**Point defects in crystals that contain lead: distance to the site's neighbours and substitution energy**

Using UPET 0.3.1 with PET-OMat-S, the distance to the site's neighbours and substitution energy were calculated for 11 point defects in crystals that contain lead, and the results are collected in the table below.

```json
[
  {"crystal": "SnPb4TeSe4", "crystal structure": "Cm", "defect": "Al-doped, cell of 30 atoms", "mean distance to neighbours (Å)": 2.69, "substitution energy (eV)": 0.34},
  {"crystal": "Mg4PbAs2P2", "crystal structure": "P4/mmm", "defect": "Ge-doped, cell of 36 atoms", "mean distance to neighbours (Å)": 3.16, "substitution energy (eV)": 0.23},
  {"crystal": "MgAu2Sn2Pb", "crystal structure": "R3m", "defect": "Cd-doped, cell of 24 atoms", "mean distance to neighbours (Å)": 3.20, "substitution energy (eV)": -0.20},
  {"crystal": "PbI2", "crystal structure": "–", "defect": "Bi-doped, sheet, cell of 36 atoms", "mean distance to neighbours (Å)": 3.13, "substitution energy (eV)": 1.13},
  {"crystal": "PbSe", "crystal structure": "rock salt", "defect": "Nb-doped, cell of 54 atoms", "mean distance to neighbours (Å)": 2.75, "substitution energy (eV)": 1.07},
  {"crystal": "Pb3TeSe2", "crystal structure": "C2/m", "defect": "Na-doped, cell of 30 atoms", "mean distance to neighbours (Å)": 3.15, "substitution energy (eV)": -0.75},
  {"crystal": "Ti3PbO7", "crystal structure": "P2_1/m", "defect": "Ge-doped, cell of 44 atoms", "mean distance to neighbours (Å)": 2.33, "substitution energy (eV)": 0.49},
  {"crystal": "Sn3PbSe4", "crystal structure": "Pm-3m", "defect": "In-doped, cell of 32 atoms", "mean distance to neighbours (Å)": 3.07, "substitution energy (eV)": 0.04},
  {"crystal": "SrNb2PbO6", "crystal structure": "Fm-3m", "defect": "Tl-doped, cell of 40 atoms", "mean distance to neighbours (Å)": 2.96, "substitution energy (eV)": -0.88},
  {"crystal": "PbO2", "crystal structure": "Pbcn", "defect": "Al-doped, cell of 24 atoms", "mean distance to neighbours (Å)": 1.97, "substitution energy (eV)": -3.28},
  {"crystal": "Zr2AlRh4Pb", "crystal structure": "R-3m", "defect": "Nb-doped, cell of 32 atoms", "mean distance to neighbours (Å)": 2.68, "substitution energy (eV)": 1.23}
]
```

Among these crystals, the distance to the site's neighbours is largest for Cd-doped MgAu2Sn2Pb (3.20 Å) and smallest for Al-doped PbO2 (1.97 Å). For this set of crystals, the substitution energy does not follow the distance to the site's neighbours in any obvious way. A mean distance to the site's neighbours of 2.42 Å is found for the 3 crystals that contain oxygen, while the other crystals have a mean of 2.98 Å. Here the defects carry no charge, and the energies assume that atoms are exchanged with the pure elements.